**Results for crystals that contain chromium: Fermi velocity and density of states near the Fermi level**

Entries: 6 crystals that contain chromium. Columns: Fermi velocity and density of states near the Fermi level, as calculated with PBEsol in PySCF. The mean atomic mass follows directly from the formula and is not a calculated value.

| crystal | structure | mean Fermi velocity (×10⁵ m/s) | DOS within 0.2 eV of the Fermi level (states/eV per atom) | mean atomic mass (u) |
|---|---|---|---|---|
| NbCrSi | P3m1 | 3.453 | 0.9 | 57.66 |
| NbCrGe | P3m1 | 3.283 | 0.8 | 72.51 |
| CrN | WC type | 3.652 | 0.6 | 33.00 |
| Cr2SbTe | P-6m2 | 4.101 | 0.6 | 88.34 |
| NbCrC | P3m1 | 3.928 | 0.5 | 52.30 |
| TiCrN2 | P4/mmm | 5.430 | 0.3 | 31.97 |

As a rule, though not without exceptions, a crystal with a higher density of states near the Fermi level has a lower Fermi velocity. Not every pair follows this. For NbCrSi the density of states near the Fermi level is 0.9 states/eV per atom, for NbCrGe it is 0.8 states/eV per atom, yet the Fermi velocity of NbCrSi, at 3.453 ×10⁵ m/s, is higher than the 3.283 ×10⁵ m/s of NbCrGe. The density of states near the Fermi level is highest for NbCrSi and lowest for TiCrN2, at 0.9 states/eV per atom and 0.3 states/eV per atom.